Arsenic-doped crystals that contain selenium and their substitution energy and distance to the site's neighbours

We ran MACE-MPA-0 calculations in MACE on 16 arsenic-doped crystals that contain selenium, and what you see in the table are the resulting substitution energy and distance to the site's neighbours.

| crystal | crystal structure | defect | substitution energy (eV) | mean distance to neighbours (Å) |
|---|---|---|---|---|
| Mg2CdSe3 | Cc | As-doped, cell of 36 atoms | 1.8 | 2.553 |
| Zn3Ga2Se6 | R3 | As-doped, cell of 33 atoms | 1.5 | 2.436 |
| Ga2TeSe2 | I4_1md | As-doped, cell of 30 atoms | 1.4 | 2.456 |
| Cd3Se2S | R3 | As-doped, cell of 24 atoms | 1.3 | 2.618 |
| TiSn2Se6 | – | As-doped, sheet, cell of 27 atoms | 1.3 | 2.721 |
| ZnCd6Se3S4 | R3m | As-doped, cell of 42 atoms | 1.4 | 2.601 |
| Sn2Pb2SeS3 | R3m | As-doped, cell of 32 atoms | 0.9 | 2.934 |
| Hf3Te2Se2S2 | – | As-doped, sheet, cell of 27 atoms | 1.0 | 2.610 |
| ZrSe2 | P2_1/c | As-doped, cell of 24 atoms | 1.3 | 2.800 |
| SnSeS | C2 | As-doped, cell of 24 atoms | 1.3 | 2.709 |
| Mg3TeSeS | Imm2 | As-doped, cell of 30 atoms | 2.1 | 2.551 |
| Sb4Te4SeS | P1 | As-doped, cell of 30 atoms | 0.5 | 2.757 |
| ZnCdTeSe | R3m | As-doped, cell of 28 atoms | 1.3 | 2.563 |
| TaSeS | – | As-doped, sheet, cell of 36 atoms | 1.7 | 2.646 |
| Zn2SeS | P-4m2 | As-doped, cell of 32 atoms | 1.7 | 2.405 |
| Bi3SbSe3 | P2_1/m | As-doped, cell of 28 atoms | 0.6 | 2.910 |

The substitution energy spans from 0.5 eV for As-doped Sb4Te4SeS up to 2.1 eV for As-doped Mg3TeSeS. There's a tendency here in the other direction. Where the distance to the site's neighbours is larger, the substitution energy is usually lower. If you compare As-doped TaSeS with As-doped ZnCdTeSe, it goes against the trend. As-doped TaSeS has the larger distance to the site's neighbours (2.646 Å against 2.563 Å), and still its substitution energy (1.7 eV) is higher than that of As-doped ZnCdTeSe (1.3 eV). For As-doped Mg3TeSeS and As-doped ZnCdTeSe the distance to the site's neighbours hardly differs (2.551 Å and 2.563 Å), while the substitution energy clearly does (2.1 eV and 1.3 eV). Here every defect is neutral, and the pure elements serve as the source and sink for the exchanged atoms.